Using LAMMPS with Stillinger-Weber, we computed volume per atom, minimum optical phonon frequency, lattice parameter b and maximum zone-centre phonon frequency without LO shift for 16 crystals of space group Pm. The values follow.

```
crystal      volume per atom (Å³)  min. optical phonon at Γ (cm⁻¹)  b (Å)  max. phonon at Γ, no LO shift (cm⁻¹)
ZnCd3Te4                   32.493                            53.25  4.511                                254.72
ZnCd2HgTe4                 32.423                            47.62  4.508                                255.66
CdHg3Te2Se2                30.755                            41.71  4.417                                230.03
Hg4Te2SeS                  29.924                            37.36  4.374                                321.38
Hg4Se3S                    27.345                            46.55  4.258                                331.95
Zn3CdTe3S                  27.357                            56.04  4.241                                413.84
ZnCd2HgSe4                 26.484                            61.99  4.217                                304.02
Zn2Cd2TeSe3                26.597                            70.63  4.212                                306.80
Cd3HgSeS3                  25.584                            67.78  4.165                                371.16
Zn2TeSe                    25.604                            61.48  4.154                                318.79
Zn6Te3Se2S                 25.112                            62.46  4.129                                415.60
ZnCd3SeS3                  24.288                            88.72  4.102                                427.23
Zn3HgSe4                   23.995                            57.87  4.076                                328.41
ZnCd2HgS4                  23.588                            77.40  4.059                                425.16
Zn3HgS4                    21.094                            73.04  3.922                                463.42
Zn5HgS6                    20.686                            60.34  3.891                                466.32
```

Broadly, a crystal with a larger volume per atom has a lower maximum zone-centre phonon frequency without LO shift. An exception: Zn3CdTe3S has the larger volume per atom (27.357 Å³ against 25.604 Å³ for Zn2TeSe) but a higher maximum zone-centre phonon frequency without LO shift (413.84 cm⁻¹ against 318.79 cm⁻¹).